The Young's modulus, elastic constant C44, elastic constant C13 and volume per atom of the 10 crystals that contain gallium in the following table are calculated values, obtained with SevenNet-0 as implemented in SevenNet 0.13.0.

<table>
<tr><th>crystal</th><th>structure</th><th>Young's modulus (GPa)</th><th>C44 (GPa)</th><th>C13 (GPa)</th><th>volume per atom (Å³)</th></tr>
<tr><td>LaLuGa2O6</td><td>P4/mmm</td><td>129</td><td>20</td><td>124.94</td><td>11.490</td></tr>
<tr><td>GaCuO2</td><td>R3m</td><td>60</td><td>17</td><td>77.77</td><td>12.297</td></tr>
<tr><td>ScGa2InN4</td><td>P-42m</td><td>158</td><td>81</td><td>121.79</td><td>13.497</td></tr>
<tr><td>Zr6Ga2Ag</td><td>P-62m</td><td>32</td><td>20</td><td>96.46</td><td>21.211</td></tr>
<tr><td>Al2GaIn2P5</td><td>R3m</td><td>78</td><td>26</td><td>47.04</td><td>22.954</td></tr>
<tr><td>Ga2Pt8Te</td><td>P4/mmm</td><td>76</td><td>17</td><td>139.56</td><td>16.743</td></tr>
<tr><td>Zr6Ga2Pt</td><td>P-62m</td><td>23</td><td>5</td><td>89.26</td><td>20.949</td></tr>
<tr><td>TiGaInAs3</td><td>P3m1</td><td>38</td><td>12</td><td>33.51</td><td>25.598</td></tr>
<tr><td>Ga2O3</td><td>R-3c</td><td>204</td><td>61</td><td>123.50</td><td>10.052</td></tr>
<tr><td>HfZn3Ga3</td><td>R-3m</td><td>77</td><td>23</td><td>48.27</td><td>18.336</td></tr>
</table>

The elastic constant C13 and the volume per atom tend to move in opposite directions: where the elastic constant C13 is higher, the volume per atom is mostly smaller. The tendency does not hold for every pair. Zr6Ga2Ag has the higher elastic constant C13 (96.46 GPa against 77.77 GPa for GaCuO2), yet its volume per atom of 21.211 Å³ is larger than that of GaCuO2, at 12.297 Å³. A further exception concerns Ga2Pt8Te and Ga2O3: Ga2Pt8Te has the higher elastic constant C13 of the two, 139.56 GPa against 123.50 GPa, yet its volume per atom is larger than that of Ga2O3, with 16.743 Å³ compared with 10.052 Å³. The 3 crystals that contain oxygen have a mean volume per atom of 11.280 Å³, while the remaining ones average 19.898 Å³.